Here I collect 17 point defects in crystals that contain iron together with their change in volume per atom and density of states near the Fermi level. All values come from my own PBEsol calculations in VASP.

| crystal | crystal structure | defect | change in volume (%) | DOS within 0.4 eV of the Fermi level (states/eV per atom) |
|---|---|---|---|---|
| Ba2TaFeO6 | P4/mmm | 8.33% N | −2.17 | 0.185 |
| MnFeNi4Pd2 | P4/mmm | 25% Cu, +0.5% biaxial strain in the (001) plane | −1.84 | 0.800 |
| FeCO3 | R-3c | 25% B | −0.48 | 0.614 |
| Fe2As | P4/nmm | Cu-doped, cell of 24 atoms | −0.47 | 0.990 |
| Fe2B | I4/mcm | Mn-doped, cell of 24 atoms | −0.28 | 0.914 |
| Fe2Ni | I4/mmm | 10% Co | −0.17 | 0.896 |
| LaFeNi4 | P-6m2 | 8.33% Co | −0.02 | 1.110 |
| LiFeP | P4/nmm | Cl-doped, cell of 24 atoms | −0.02 | 0.445 |
| FeNi4Pt | P3m1 | 6.25% Li | 0.09 | 1.196 |
| FeSb2 | Pnnm | 6.25% Sn | 0.25 | 0.775 |
| FeCoNiPt | P2/m | 12.5% Zn | 0.29 | 0.980 |
| FeNi3Pt2 | P4/mmm | 12.5% Ag | 0.31 | 1.228 |
| Fe5Ni3 | C222 | 5% Zn, +2% biaxial strain in the (001) plane | 0.45 | 1.034 |
| FePd | R-3m | Mn-doped, cell of 32 atoms | 0.50 | 0.950 |
| Fe4CoNi3 | Cmmm | 8.33% Pt | 1.73 | 1.055 |
| AlFe3H | Pm-3m | 25% Cd | 2.96 | 0.692 |
| FeNiB2 | Amm2 | Ag-doped, cell of 24 atoms | 3.81 | 0.454 |

If we sort the table by density of states near the Fermi level, Ba2TaFeO6 with 8.33% N comes at one end with 0.185 states/eV per atom and FeNi3Pt2 with 12.5% Ag at the other with 1.228 states/eV per atom. A plot of density of states near the Fermi level against change in volume per atom for these crystals would show no clear trend. Among the 3 crystals that contain platinum, the density of states near the Fermi level averages 1.135 states/eV per atom. Among the others it averages 0.780 states/eV per atom.